### Bulk modulus, maximum zone-centre phonon frequency without LO shift and volume per atom of crystals of three elements

This table contains 20 crystals of three elements. Their bulk modulus, maximum zone-centre phonon frequency without LO shift and volume per atom were not taken from experiment but calculated with SevenNet-l3i5 in SevenNet.

```json
[
  {"crystal": "ScInN2", "structure": "C2/m", "bulk modulus (GPa)": 179, "max. phonon at Γ, no LO shift (cm⁻¹)": 559.30, "volume per atom (Å³)": 12.358},
  {"crystal": "In5BiSb4", "structure": "R3m", "bulk modulus (GPa)": 39, "max. phonon at Γ, no LO shift (cm⁻¹)": 152.18, "volume per atom (Å³)": 37.408},
  {"crystal": "MnCrAs2", "structure": "P-3m1", "bulk modulus (GPa)": 101, "max. phonon at Γ, no LO shift (cm⁻¹)": 218.58, "volume per atom (Å³)": 16.328},
  {"crystal": "AlAgTe2", "structure": "R-3m", "bulk modulus (GPa)": 49, "max. phonon at Γ, no LO shift (cm⁻¹)": 230.24, "volume per atom (Å³)": 25.328},
  {"crystal": "CoNiPt", "structure": "P3m1", "bulk modulus (GPa)": 172, "max. phonon at Γ, no LO shift (cm⁻¹)": 293.59, "volume per atom (Å³)": 13.041},
  {"crystal": "Ti4PtSi3", "structure": "Pm", "bulk modulus (GPa)": 151, "max. phonon at Γ, no LO shift (cm⁻¹)": 382.11, "volume per atom (Å³)": 15.738},
  {"crystal": "TaMnFe4", "structure": "P-6m2", "bulk modulus (GPa)": 142, "max. phonon at Γ, no LO shift (cm⁻¹)": 385.71, "volume per atom (Å³)": 12.447},
  {"crystal": "NiIrSi4", "structure": "R-3m", "bulk modulus (GPa)": 140, "max. phonon at Γ, no LO shift (cm⁻¹)": 294.82, "volume per atom (Å³)": 14.614},
  {"crystal": "Mg6ZnO7", "structure": "C2/m", "bulk modulus (GPa)": 143, "max. phonon at Γ, no LO shift (cm⁻¹)": 590.90, "volume per atom (Å³)": 9.720},
  {"crystal": "SnSiO4", "structure": "F-43m", "bulk modulus (GPa)": 98, "max. phonon at Γ, no LO shift (cm⁻¹)": 1041.84, "volume per atom (Å³)": 22.761},
  {"crystal": "Ni2CuSn3", "structure": "R-3c", "bulk modulus (GPa)": 98, "max. phonon at Γ, no LO shift (cm⁻¹)": 237.71, "volume per atom (Å³)": 17.894},
  {"crystal": "AlCu6Si", "structure": "Pmm2", "bulk modulus (GPa)": 141, "max. phonon at Γ, no LO shift (cm⁻¹)": 306.63, "volume per atom (Å³)": 12.218},
  {"crystal": "BaTiSe3", "structure": "P3m1", "bulk modulus (GPa)": 48, "max. phonon at Γ, no LO shift (cm⁻¹)": 257.55, "volume per atom (Å³)": 27.542},
  {"crystal": "GeC3O8", "structure": "C2", "bulk modulus (GPa)": 83, "max. phonon at Γ, no LO shift (cm⁻¹)": 1178.11, "volume per atom (Å³)": 9.385},
  {"crystal": "BaZrO3", "structure": "cubic perovskite", "bulk modulus (GPa)": 149, "max. phonon at Γ, no LO shift (cm⁻¹)": 471.77, "volume per atom (Å³)": 15.413},
  {"crystal": "TiTaAl4", "structure": "Amm2", "bulk modulus (GPa)": 124, "max. phonon at Γ, no LO shift (cm⁻¹)": 346.79, "volume per atom (Å³)": 16.142},
  {"crystal": "SiSn2Pb", "structure": "R3m", "bulk modulus (GPa)": 41, "max. phonon at Γ, no LO shift (cm⁻¹)": 296.20, "volume per atom (Å³)": 34.253},
  {"crystal": "Zn3Te2Se", "structure": "Cmc2_1", "bulk modulus (GPa)": 48, "max. phonon at Γ, no LO shift (cm⁻¹)": 193.55, "volume per atom (Å³)": 27.551},
  {"crystal": "HfMnO3", "structure": "R-3", "bulk modulus (GPa)": 144, "max. phonon at Γ, no LO shift (cm⁻¹)": 615.53, "volume per atom (Å³)": 12.475},
  {"crystal": "Hf2SN2", "structure": "P6_3/mmc", "bulk modulus (GPa)": 166, "max. phonon at Γ, no LO shift (cm⁻¹)": 633.72, "volume per atom (Å³)": 14.320}
]
```

Of all entries, In5BiSb4 has the largest volume per atom, at 37.408 Å³, and GeC3O8 the smallest, at 9.385 Å³. The bulk modulus and the volume per atom largely run in opposite directions: the larger the volume per atom, the lower the bulk modulus in most cases. One deviation is found for Ti4PtSi3 and GeC3O8. The volume per atom is 15.738 Å³ for Ti4PtSi3 and 9.385 Å³ for GeC3O8, while the bulk modulus is 151 GPa and 83 GPa, so the bulk modulus of Ti4PtSi3 is higher despite its larger volume per atom.